Calculations with SIESTA 5.4.2 at the optB88-vdW level supply the effective electron mass and density of the 10 crystals that contain mercury assembled in the table.

\begin{tabular}{lrr}
\hline
crystal & electron mass (mₑ) & density (g/cm³) \\
\hline
MgHgHF3 (Cmcm) & 0.705 & 5.984 \\
AgHgAsS3 (Cc) & 0.576 & 5.766 \\
TiHgCO (P3m1) & 0.477 & 7.474 \\
CdAg2HgAs2S6 (P1) & 0.467 & 5.282 \\
HgPbS2 (P3m1) & 0.237 & 6.214 \\
Li2HgSnSe3S (Cm) & 0.146 & 4.777 \\
Mg3HgGe2Se8 (C2) & 0.124 & 4.566 \\
Zn2Cd3HgS6 (P3m1) & 0.107 & 4.902 \\
MgHg3Ge2Se8 (C2) & 0.065 & 5.978 \\
Zn2HgSe2S (I-4m2) & 0.057 & 6.067 \\
\hline
\end{tabular}

The density spans the range from 4.566 g/cm³ for Mg3HgGe2Se8 to 7.474 g/cm³ for TiHgCO. The effective electron masses do not follow the densities in any recognisable way across these crystals. Although the densities of MgHgHF3 (5.984 g/cm³) and Zn2HgSe2S (6.067 g/cm³) are almost equal, their effective electron masses differ markedly, at 0.705 mₑ and 0.057 mₑ.

These calculations leave open whether each of the crystals can be made, and several of them have so far existed only on paper.